### Crystals of four elements: formation energy and net spin moment per atom

We look at 12 crystals of four elements. Their formation energy and net spin moment per atom were calculated with PBE+U. The code was VASP 6.6.1.

\begin{tabular}{lrr}
\hline
crystal & formation energy (eV/atom) & net moment per atom (μB) \\
\hline
NaTi6Cr2O13 (R-3) & -3.00 & 0.00 \\
Ba2NiWO6 (Fm-3m) & -2.61 & 0.00 \\
CrTlCoO4 (Imma) & -1.62 & 0.00 \\
Na4VCr3O8 (C2/m) & -2.28 & 0.06 \\
Ca2NiSi2O7 (P-42\_1m) & -2.93 & 0.17 \\
FeCoCuF6 (P321) & -2.24 & 0.22 \\
CsMn3P5O19 (Cm) & -2.39 & 0.32 \\
LiMnSi2O6 (C2/c) & -2.81 & 0.40 \\
CaV2SiO6 (C2) & -2.95 & 0.40 \\
Cs2NaMnF6 (C2/m) & -2.99 & 0.40 \\
Cs2VMnF8 (P2/c) & -3.09 & 0.50 \\
Mn2AgBiO6 (Cmmm) & -1.44 & 0.60 \\
\hline
\end{tabular}

Is formation energy related to net spin moment per atom in this table? Not in any clear way. Split the table in two. The 5 crystals that contain manganese have a mean net spin moment per atom of 0.44 μB. The rest have a mean of 0.12 μB.

These results say nothing about whether each crystal can be made. Some of them exist only on paper.